For 11 crystals that contain selenium, density and volume per atom were calculated with PET-OMAD-S in UPET. The table sums up what came out. Keep in mind that the mean atomic mass is taken from the formula rather than calculated.

```
crystal      structure  density (g/cm³)  mean atomic mass (u)  volume per atom (Å³)
Ba3Se2S           Immm              4.9                   100                  34.2
Mg6Te3SeS2       P-62m              4.2                    56                  22.1
Zn3SeS2           P3m1              4.6                    57                  20.2
Pb3Se2S           Immm              8.2                   135                  27.5
Cd5Te3Se2           Cm              5.8                   110                  31.7
SnPb4Se5        I4/mmm              7.9                   134                  28.0
Pb8Te7Se          Fmm2              8.2                   164                  33.3
CdSeO3            Pnma              5.9                    48                  13.5
In2Se3            Pnma              5.5                    93                  28.3
Pb3TeSe2         P-3m1              8.4                   151                  30.0
Mg2ZnCd4Se7        R3m              5.0                    80                  26.7
```

Ba3Se2S comes out on top for volume per atom with 34.2 Å³, while CdSeO3 sits at the bottom with 13.5 Å³. Sorting by volume per atom mostly sorts by mean atomic mass as well: crystals with a larger volume per atom generally show a higher mean atomic mass. Ba3Se2S and Pb3Se2S are a case where it does not hold. Ba3Se2S has 34.2 Å³ for volume per atom and Pb3Se2S has 27.5 Å³, yet the mean atomic mass of Ba3Se2S is lower, at 100 u against 135 u.